Table of volume per atom and density: elemental crystals

The table lists the volume per atom and density of 13 elemental crystals, calculated with RPBE in the unnamed plane-wave code.

| crystal | volume per atom (Å³) | density (g/cm³) |
|---|---|---|
| Ir (Cmcm) | 16.02 | 19.9 |
| Al (hcp) | 16.93 | 2.6 |
| H (Fmmm) | 15.73 | 0.1 |
| Te (Pm-3m) | 33.71 | 6.3 |
| Mn (Pm-3m) | 12.31 | 7.4 |
| Hf (diamond) | 36.82 | 8.1 |
| W (hcp) | 16.75 | 18.2 |
| As (P6_3/mmc) | 19.70 | 6.3 |
| B (diamond) | 8.47 | 2.1 |
| W (Pm-3m) | 18.61 | 16.4 |
| Co (Pm-3m) | 12.26 | 8.0 |
| Tl (diamond) | 49.27 | 6.9 |
| Sr (Pm-3m) | 62.45 | 2.3 |

Sr has the largest volume per atom, 62.45 Å³, while B has the smallest, 8.47 Å³. Sorting by the volume per atom leaves the density without a clear pattern. The relation is simple: density is mean atomic mass over volume per atom. Masses in u and volumes in Å³ give g/cm³ after multiplying by 1.6605. Ir and H match closely in volume per atom (16.02 Å³, 15.73 Å³) yet not in density (19.9 g/cm³, 0.1 g/cm³).